Crystals that contain silicon: formation energy and mean nearest-neighbour distance

The table lists the formation energy and mean nearest-neighbour distance of 8 crystals that contain silicon, which we calculate with PBEsol in GPAW.

```json
[
  {"crystal": "ZrTaSi (Pnma)", "formation energy (eV/atom)": -0.78, "mean nearest-neighbour distance (Å)": 2.646},
  {"crystal": "NbWSi4 (Amm2)", "formation energy (eV/atom)": -0.26, "mean nearest-neighbour distance (Å)": 2.610},
  {"crystal": "NaLaSi4 (Pmmm)", "formation energy (eV/atom)": -0.26, "mean nearest-neighbour distance (Å)": 2.608},
  {"crystal": "La2CuPdSi4 (Amm2)", "formation energy (eV/atom)": -0.61, "mean nearest-neighbour distance (Å)": 2.600},
  {"crystal": "Ta2V3Si (P6_3/mmc)", "formation energy (eV/atom)": -0.37, "mean nearest-neighbour distance (Å)": 2.571},
  {"crystal": "Pt7Si2Ge2 (P3m1)", "formation energy (eV/atom)": -0.35, "mean nearest-neighbour distance (Å)": 2.463},
  {"crystal": "Be2SiGeAs2P2 (P1)", "formation energy (eV/atom)": -0.26, "mean nearest-neighbour distance (Å)": 2.216},
  {"crystal": "WSi3O8 (C2)", "formation energy (eV/atom)": -2.38, "mean nearest-neighbour distance (Å)": 1.652}
]
```

We find no clear link between the mean nearest-neighbour distance and the formation energy in this set.